## Calculated change in volume per atom, substitution energy and distance to the site's neighbours for point defects in crystals that contain tin

Here we look at 11 point defects in crystals that contain tin. Their change in volume per atom, substitution energy and distance to the site's neighbours were calculated with SevenNet-0+D3(BJ), using SevenNet 0.13.0, and are given in the table.

| crystal | crystal structure | defect | change in volume (%) | substitution energy (eV) | mean distance to neighbours (Å) |
|---|---|---|---|---|---|
| HfSn3O8 | C2/m | S-doped, cell of 24 atoms | 3.58 | 4.03 | 2.3667 |
| Ca2SnO4 | Pbam | C-doped, cell of 56 atoms | 0.76 | 8.07 | 2.0674 |
| Sn3N4 | P31c | C-doped, cell of 28 atoms | 0.68 | 2.67 | 2.1087 |
| SiSn | wurtzite | P-doped, cell of 36 atoms | 0.13 | -0.18 | 2.6142 |
| MoSnS4 | P-6m2 | P-doped, cell of 24 atoms | -0.07 | 1.11 | 2.4527 |
| TiSnS4 | P3m1 | Sb-doped, cell of 24 atoms | -0.12 | 0.70 | 2.5542 |
| Mg2SiSnN4 | I-4 | Cu-doped, cell of 32 atoms | -0.59 | 3.48 | 2.0990 |
| SnO2 | Cmmm | Ti-doped, −2.4% biaxial strain in the (110) plane, cell of 24 atoms | -0.86 | -3.84 | 1.9790 |
| HfSnSe2S2 | P3m1 | N-doped, cell of 24 atoms | -1.14 | 1.21 | 2.0848 |
| ZrSnS4 | P3m1 | Al-doped, cell of 24 atoms | -1.55 | -1.09 | 2.4607 |
| Sn2SeS3 | P3m1 | Ti-doped, +1% biaxial strain in the (0001) plane, cell of 24 atoms | -2.24 | -2.49 | 2.4760 |

Of all the crystals in the table, C-doped Ca2SnO4 has the highest substitution energy (8.07 eV) and Ti-doped SnO2 the lowest (-3.84 eV). Most of the time, the crystals whose change in volume per atom is larger are also the ones whose substitution energy is higher. P-doped SiSn and Cu-doped Mg2SiSnN4 depart from this pattern. The change in volume per atom is larger for P-doped SiSn (0.13 %) than for Cu-doped Mg2SiSnN4 (-0.59 %), yet the substitution energy of P-doped SiSn, at -0.18 eV, is lower than the 3.48 eV found for Cu-doped Mg2SiSnN4. Sb-doped TiSnS4 and N-doped HfSnSe2S2 also break the pattern: Sb-doped TiSnS4 has the larger change in volume per atom (-0.12 % against -1.14 %), yet its substitution energy of 0.70 eV is lower than the 1.21 eV of N-doped HfSnSe2S2. Every defect is neutral, and the energies count atoms as coming from or going to the pure elements.